Computed median optical transition energy, band gap and refractive index at 589 nm for crystals of three elements

The table lists the median optical transition energy, band gap and refractive index at 589 nm of 11 crystals of three elements. All values come from calculations with mBJ in VASP. Before these calculations, a relaxation with HSE06 fixed the crystal structures.

| crystal | median optical transition energy (eV) | band gap (eV) | refractive index at 589 nm |
|---|---|---|---|
| MgGeP2 (I-42d) | 5.139 | 2.273 | 3.056 |
| TiSnO3 (P4mm) | 6.619 | 1.585 | 2.544 |
| GeSnO3 (cubic perovskite) | 5.527 | 2.837 | 2.480 |
| PbTiO3 (P4mm) | 7.099 | 2.623 | 2.350 |
| LaInO3 (cubic perovskite) | 7.115 | 1.796 | 2.283 |
| ZnSiN2 (Pna2_1) | 10.493 | 4.417 | 2.061 |
| Mg3ZnS4 (P-43m) | 8.336 | 4.521 | 1.986 |
| Sc2Ge2O7 (C2/m) | 10.101 | 5.830 | 1.762 |
| Mg5HgO6 (P-6m2) | 9.616 | 0.896 | 1.611 |
| CaHF (P4/nmm) | 11.731 | 5.717 | 1.515 |
| CaHF (half-Heusler) | 11.717 | 7.143 | 1.502 |

The median optical transition energy ranges from 5.139 eV for MgGeP2 to 11.731 eV for CaHF (P4/nmm). Crystals with a higher median optical transition energy tend to have a lower refractive index at 589 nm, though not in every case.

ZnSiN2 runs against this trend. Its median optical transition energy is higher than that of Mg5HgO6 (10.493 eV against 9.616 eV), yet its refractive index at 589 nm is higher (2.061 against 1.611). A mean median optical transition energy of 6.922 eV holds for the 3 crystals that contain germanium, against 9.091 eV for the rest.